### Calculated densities of states near the Fermi level of crystals that contain selenium

Here we look at 6 crystals that contain selenium. Their densities of states near the Fermi level were calculated in Quantum ESPRESSO 7.5 with revPBE, and the table below shows the results. The structures entering these calculations come from an earlier relaxation with PBE+D3(BJ). The mean atomic mass in the table is not a result of the calculations, since it follows directly from the chemical formula.

| crystal | DOS within 0.2 eV of the Fermi level (states/eV per atom) | mean atomic mass (u) |
|---|---|---|
| VBiSe4 (P3m1) | 0.8 | 96.0 |
| CuSe (wurtzite) | 0.7 | 71.3 |
| CuSe (P4/nmm) | 0.7 | 71.3 |
| VSbSe4 (P3m1) | 0.6 | 81.4 |
| CuSe (rock salt) | 0.5 | 71.3 |
| ZrHfTe2Se2 (P2/m) | 0.2 | 113.8 |

The density of states near the Fermi level ranges from 0.2 states/eV per atom for ZrHfTe2Se2 up to 0.8 states/eV per atom for VBiSe4. For this set of crystals, the density of states near the Fermi level neither rises nor falls in any recognisable way with the mean atomic mass.